For 7 crystals that contain strontium, the band gap and refractive index were calculated with PBEsol using VASP 6.6.1 and are given below. Unlike the other columns, the mean atomic mass is derived directly from the formula rather than calculated.

```
crystal	mean atomic mass (u)	band gap (eV)	long-wavelength refractive index
SrLaTiAlO6 (F-43m)	39.7	2.864	2.3
BaSrZr2O6 (Imm2)	50.3	3.490	2.2
SrTi2PbO6 (I-42m)	48.7	1.860	2.7
BaSrZnWO6 (F-43m)	57.0	2.891	2.2
CsSrF3 (R-3c)	55.5	6.393	1.5
SrZrO3 (R3m)	45.4	3.455	2.1
Sr2ScNbO6 (Amm2)	40.9	1.579	2.2
```

In most cases, the band gap is smaller where the refractive index is higher. An exception is formed by SrLaTiAlO6 and Sr2ScNbO6: SrLaTiAlO6 has the higher refractive index (2.3 against 2.2), yet its band gap is larger (2.864 eV against 1.579 eV).

It is usual for PBEsol to give band gaps smaller than the measured values.